Crystals that contain hafnium: mean nearest-neighbour distance, density and formation energy

Mean nearest-neighbour distance, density and formation energy were calculated for 16 crystals that contain hafnium with PBEsol in VASP 6.6.1 and are collected below. The mean atomic mass needs no calculation and is given from the formula.

| crystal | structure | mean nearest-neighbour distance (Å) | density (g/cm³) | formation energy (eV/atom) | mean atomic mass (u) |
|---|---|---|---|---|---|
| Sr3Hf2TaO9 | P4/mmm | 2.194 | 7.8 | -3.299 | 63.0 |
| Hf3GeO8 | Amm2 | 1.953 | 9.6 | -3.065 | 61.3 |
| HfTi2VO8 | Cmm2 | 1.941 | 5.9 | -3.046 | 37.8 |
| ZrHf2Pb3O9 | Cmmm | 2.179 | 9.6 | -2.596 | 80.9 |
| Hf2WGeO8 | Pmm2 | 2.014 | 9.8 | -2.553 | 61.8 |
| Hf4NbN5 | R-3m | 2.224 | 13.1 | -1.835 | 87.7 |
| HfNb5N6 | R32 | 2.189 | 9.5 | -1.455 | 60.6 |
| Hf4Nb2C3N3 | Pm | 2.223 | 11.8 | -1.401 | 81.5 |
| Hf5Pt3Si8 | Pm | 2.517 | 11.1 | -0.702 | 106.4 |
| Hf3TiH8 | I4/mmm | 1.962 | 10.1 | -0.588 | 49.3 |
| HfTiNb2Si8 | Amm2 | 2.510 | 6.0 | -0.571 | 53.1 |
| HfV4C3 | P6_3/mmc | 2.136 | 7.9 | -0.453 | 52.3 |
| Hf4ZnAl2Ga4Ag | P-1 | 2.720 | 10.2 | -0.414 | 101.7 |
| Hf3TiZnAu | Cm | 2.822 | 12.6 | -0.307 | 140.9 |
| Hf4As4C | I4/mmm | 2.482 | 7.5 | -0.292 | 114.0 |
| HfFe2C | Heusler | 2.410 | 11.6 | 0.690 | 75.5 |

The largest mean nearest-neighbour distance belongs to Hf3TiZnAu (2.822 Å) and the smallest to HfTi2VO8 (1.941 Å). In most rows a larger mean nearest-neighbour distance goes with a higher mean atomic mass. Counterexample: mean nearest-neighbour distance of HfTiNb2Si8 is larger than that of ZrHf2Pb3O9 (2.510 Å, 2.179 Å), yet the mean atomic mass of HfTiNb2Si8 is lower (53.1 u, 80.9 u). Hf5Pt3Si8 and HfTiNb2Si8: nearly equal mean nearest-neighbour distance (2.517 Å, 2.510 Å), clearly different mean atomic mass (106.4 u, 53.1 u).